**Formation energy and band gap of crystals of space group P6_3mc that contain oxygen**

The formation energy and band gap shown here were obtained from PBEsol calculations in Quantum ESPRESSO for 17 crystals of space group P6_3mc that contain oxygen.

| crystal | formation energy (eV/atom) | band gap (eV) |
|---|---|---|
| SiGe6O8 | −1.520 | 2.577 |
| BaReO3 | −2.013 | 0.000 |
| BaGeO3 | −2.262 | 3.605 |
| MgSn4O5 | −1.283 | 0.390 |
| TiSiO4 | −2.955 | 4.123 |
| BaNiO3 | −1.783 | 1.093 |
| Sc2SeSO | −2.355 | 0.357 |
| MgZn2O3 | −1.874 | 1.329 |
| Ti3NbO8 | −2.947 | 0.000 |
| SiPb6O8 | −1.491 | 2.298 |
| MgZn4O5 | −1.712 | 1.033 |
| BaPtO3 | −1.609 | 1.997 |
| SrNiO3 | −1.778 | 1.164 |
| RePbO3 | −1.153 | 0.000 |
| SiSn6O8 | −1.632 | 1.645 |
| TiSnO4 | −2.168 | 3.925 |
| SrReO3 | −1.971 | 0.000 |

Sorting the crystals by formation energy did not bring them into any recognisable order of band gap.

It was expected that the PBEsol band gaps would be smaller than measured values, as is usually the case.